Calculated work function and maximum atomic spin moment of films with (110) faces

Calculations with PBEsol in SIESTA gave the work function and maximum atomic spin moment of 11 films with (110) faces, which are collected in the table below. Prior to these calculations, PBE had been used to relax the crystal structures.

```json
[
  {"crystal": "Ni(110)", "crystal structure": "fcc", "film": "11.2 Å", "work function (eV)": 4.2, "max. spin moment of an atom (μB)": 0.78},
  {"crystal": "MnNiSb(110)", "crystal structure": "half-Heusler", "film": "6.3 Å", "work function (eV)": 4.3, "max. spin moment of an atom (μB)": 4.09},
  {"crystal": "FeNi(110)", "crystal structure": "P4/mmm", "film": "10.7 Å", "work function (eV)": 4.4, "max. spin moment of an atom (μB)": 2.99},
  {"crystal": "AlFeCo2(110)", "crystal structure": "P4/mmm", "film": "4.0 Å", "work function (eV)": 4.6, "max. spin moment of an atom (μB)": 2.83},
  {"crystal": "AlFe(110)", "crystal structure": "CsCl type", "film": "6.1 Å", "work function (eV)": 4.6, "max. spin moment of an atom (μB)": 2.01},
  {"crystal": "CoNi3B2(110)", "crystal structure": "Fmm2", "film": "5.4 Å", "work function (eV)": 4.6, "max. spin moment of an atom (μB)": 0.96},
  {"crystal": "Al2CoNi(110)", "crystal structure": "–", "film": "10 Å, Al at the surface", "work function (eV)": 4.7, "max. spin moment of an atom (μB)": 0.26},
  {"crystal": "Fe2NiRu(110)", "crystal structure": "P4/mmm", "film": "6.3 Å", "work function (eV)": 4.7, "max. spin moment of an atom (μB)": 3.11},
  {"crystal": "Fe2CoCu(110)", "crystal structure": "Pmmm", "film": "4.2 Å", "work function (eV)": 4.8, "max. spin moment of an atom (μB)": 2.79},
  {"crystal": "BeCo(110)", "crystal structure": "CsCl type", "film": "7.3 Å", "work function (eV)": 5.0, "max. spin moment of an atom (μB)": 1.04},
  {"crystal": "CoCuAuPt(110)", "crystal structure": "Pmm2", "film": "8.9 Å", "work function (eV)": 5.1, "max. spin moment of an atom (μB)": 1.99}
]
```

- The largest work function in the table was that of CoCuAuPt(110) (5.1 eV), and the smallest was that of Ni(110) (4.2 eV).
- Within this table, the maximum atomic spin moment showed no consistent dependence on the work function.
- Averaged over the 6 crystals that contain cobalt, the work function was 4.8 eV, and over the remaining ones 4.4 eV.